# Effective electron mass and minimum direct gap of crystals of four elements

This table lists the effective electron mass and minimum direct gap of 6 crystals of four elements, which I calculated with revPBE+D3(BJ) in SIESTA. The structures used here had already been relaxed with PBEsol. Note on the mean atomic mass: it is derived from the formula, not from the calculations.

```json
[
  {"crystal": "CsRbGe2Cl6", "structure": "Pm", "electron mass (mₑ)": 1.33, "mean atomic mass (u)": 57.63, "minimum direct gap (eV)": 3.78},
  {"crystal": "Al3In2As2P3", "structure": "R3m", "electron mass (mₑ)": 0.37, "mean atomic mass (u)": 55.34, "minimum direct gap (eV)": 1.70},
  {"crystal": "Li2Ag2BrCl3", "structure": "R3m", "electron mass (mₑ)": 0.36, "mean atomic mass (u)": 51.98, "minimum direct gap (eV)": 2.90},
  {"crystal": "MgZn3CdS5", "structure": "R3m", "electron mass (mₑ)": 0.20, "mean atomic mass (u)": 49.32, "minimum direct gap (eV)": 2.07},
  {"crystal": "MgZn4Cd3O8", "structure": "P3m1", "electron mass (mₑ)": 0.13, "mean atomic mass (u)": 46.94, "minimum direct gap (eV)": 0.59},
  {"crystal": "AlGaInN3", "structure": "P2_1", "electron mass (mₑ)": 0.20, "mean atomic mass (u)": 42.26, "minimum direct gap (eV)": 1.87}
]
```

I find the largest effective electron mass for CsRbGe2Cl6 (1.33 mₑ) and the smallest effective electron mass for MgZn4Cd3O8 (0.13 mₑ). On the whole, a larger effective electron mass goes with a higher mean atomic mass in this table. AlGaInN3 has a larger effective electron mass than MgZn4Cd3O8 (0.20 mₑ against 0.13 mₑ), yet its mean atomic mass is lower (42.26 u against 46.94 u).